**Calculated shear modulus, Debye temperature and mean nearest-neighbour distance for crystals that contain silicon**

The table below lists the shear modulus, Debye temperature and mean nearest-neighbour distance of 9 crystals that contain silicon, all calculated with r2SCAN in VASP.

| crystal | shear modulus (GPa) | elastic Debye temperature (K) | mean nearest-neighbour distance (Å) |
|---|---|---|---|
| Ni3PtSi8 (Pm-3m) | 47 | 393.17 | 2.3587 |
| Ni2SiGe3 (Pn-3m) | 46 | 354.18 | 2.4284 |
| CrSi2 (P6_222) | 177 | 847.88 | 2.4529 |
| SiGe (Cm) | 63 | 476.31 | 2.3812 |
| Al2InSi3C3N3 (P31m) | 140 | 860.53 | 1.8632 |
| Si4Ge3Sn (P-43m) | 56 | 430.26 | 2.4396 |
| Si2GeSn (Fmm2) | 39 | 349.16 | 2.4482 |
| Si5GeSn2 (P-42m) | 52 | 415.87 | 2.4453 |
| Si3Pb (Fmm2) | 35 | 304.59 | 2.4284 |

There is no clear trend linking mean nearest-neighbour distance to Debye temperature among these crystals. The largest mean nearest-neighbour distance belongs to CrSi2 (2.4529 Å), the smallest to Al2InSi3C3N3 (1.8632 Å).